Table of density, formation energy and mean nearest-neighbour distance for crystals that contain tin

Here are 9 crystals that contain tin. The columns show density, formation energy and mean nearest-neighbour distance. These are calculated values. The method is revPBE+D3(BJ), and the program is VASP. The mean atomic mass comes straight from the chemical formula. It is not part of the calculations.

```
crystal	mean atomic mass (u)	density (g/cm³)	formation energy (eV/atom)	mean nearest-neighbour distance (Å)
Ca3SnO (Pm-3m)	50.99	3.9	-1.754	2.584
Cu2ZnSnS4 (I-42m)	54.93	4.7	-0.518	2.298
MgAgAuSn (F-43m)	111.96	10.0	-0.259	2.889
MgAgHgSn (F-43m)	112.87	9.0	-0.046	3.000
MgZnAgSn (F-43m)	79.07	7.0	-0.012	2.902
MgCdAgSn (F-43m)	90.82	7.3	-0.004	2.995
MgInAgSn (F-43m)	91.43	6.9	0.007	3.052
Ge3Sn (P3m1)	84.15	5.4	0.049	2.536
Ge3Sn3N8 (R3)	49.01	6.2	0.149	1.919
```

There is no clear trend between the density and the formation energy. High and low values are mixed. The top value of the formation energy belongs to Ge3Sn3N8: 0.149 eV/atom. The bottom value belongs to Ca3SnO: -1.754 eV/atom.